### Transverse speed of sound and mean nearest-neighbour distance of crystals that contain palladium

For 20 crystals that contain palladium, we calculated the transverse speed of sound and mean nearest-neighbour distance with SevenNet-0, running SevenNet. Here is what came out.

| crystal | structure | transverse speed of sound (km/s) | mean nearest-neighbour distance (Å) |
|---|---|---|---|
| Pd4SeS7 | R3 | 1.103 | 2.26 |
| Co6PdPt | P4/mmm | 2.075 | 2.58 |
| BePdF6 | R-3 | 2.630 | 1.78 |
| Co6PdPtSi8 | R3 | 2.824 | 2.34 |
| PdPtTeSe | Pmm2 | 1.148 | 2.51 |
| PdPt3Si4 | P2_1/m | 1.611 | 2.45 |
| Pd3RuSi8 | Pm-3m | 1.362 | 2.44 |
| Pd6Si2Ge | P-62c | 1.636 | 2.49 |
| InCu4Pd | F-43m | 1.679 | 2.59 |
| YbPdPt4 | Cmmm | 1.784 | 2.75 |
| Fe2Ni2PdPt3 | Cmmm | 2.114 | 2.63 |
| AgAu3Pd2 | C2/m | 1.229 | 2.87 |
| AuPd5Sn2 | Amm2 | 1.183 | 2.81 |
| PdAs2 | Pa-3 | 1.319 | 2.48 |
| Hf3Pd2Si3 | Cmcm | 2.008 | 2.53 |
| Fe2PdPt | C2/m | 2.107 | 2.58 |
| FeCoAuPd | Pmmm | 1.896 | 2.70 |
| FePd3 | Cu3Au type | 2.131 | 2.76 |
| InPd | CsCl type | 1.022 | 2.87 |
| Ni2PdIrGe4 | Pm | 1.631 | 2.41 |

The transverse speed of sound ranges from 1.022 km/s for InPd up to 2.824 km/s for Co6PdPtSi8. We see no clear relation between the mean nearest-neighbour distance and the transverse speed of sound in this table. PdPtTeSe and Hf3Pd2Si3 have almost the same mean nearest-neighbour distance (2.51 Å and 2.53 Å), but their transverse speed of sound differs clearly, 1.148 km/s against 2.008 km/s.